The table lists the densities of 15 crystals of space group C2/m, calculated with PBE in SIESTA. The mean atomic mass is derived from the formula alone.

<table>
<tr><th>crystal</th><th>mean atomic mass (u)</th><th>density (g/cm³)</th></tr>
<tr><td>ScAlO3</td><td>24</td><td>3.5</td></tr>
<tr><td>Mg</td><td>24</td><td>1.8</td></tr>
<tr><td>Mn2P2O7</td><td>26</td><td>3.6</td></tr>
<tr><td>Na6LiCuS4</td><td>28</td><td>2.0</td></tr>
<tr><td>VMn3O8</td><td>29</td><td>5.0</td></tr>
<tr><td>TiAl4</td><td>31</td><td>3.1</td></tr>
<tr><td>Na2RuO3</td><td>33</td><td>4.6</td></tr>
<tr><td>ScGaO3</td><td>33</td><td>4.4</td></tr>
<tr><td>Ti3Al4</td><td>36</td><td>3.6</td></tr>
<tr><td>ZnCuO2</td><td>40</td><td>6.8</td></tr>
<tr><td>ScInO3</td><td>42</td><td>5.2</td></tr>
<tr><td>HgSiO3</td><td>55</td><td>7.7</td></tr>
<tr><td>Nb6C5</td><td>56</td><td>7.6</td></tr>
<tr><td>Hf2Ta3C5</td><td>96</td><td>13.6</td></tr>
<tr><td>InAuSn</td><td>144</td><td>9.5</td></tr>
</table>

At 13.6 g/cm³, the density of Hf2Ta3C5 is the highest in the table. That of Mg, at 1.8 g/cm³, is the lowest. As a rule, the mean atomic mass is higher where the density is higher, with some exceptions. VMn3O8 runs against this: its density is higher than that of Ti3Al4 (5.0 g/cm³ against 3.6 g/cm³), yet its mean atomic mass is lower (29 u against 36 u). Density equals the mean atomic mass divided by the volume per atom. For Ti3Al4 the volume per atom is 16.4 Å³, against 9.6 Å³ for VMn3O8, which outweighs its heavier atoms and makes Ti3Al4 the less dense crystal. In the series ScAlO3 3.5 g/cm³, ScGaO3 4.4 g/cm³, ScInO3 5.2 g/cm³, one element moves down its group and the density rises at each step.

PBE usually gives volumes slightly larger than measured, and so densities slightly too low.